The table lists the lattice parameter c and density of 6 crystals of space group Cm, calculated with PBE+U in SIESTA.

| crystal | c (Å) | density (g/cm³) |
|---|---|---|
| Na4VInO6 | 5.02 | 3.11 |
| VMn2PO7 | 4.80 | 3.63 |
| Li4VInO6 | 5.08 | 3.27 |
| Na2Li2VInO6 | 5.40 | 2.95 |
| NbVO5 | 4.08 | 3.93 |
| TaVP2O10 | 6.39 | 4.26 |

Within this table, the density cannot be inferred from the lattice parameter c. The two show no clear trend.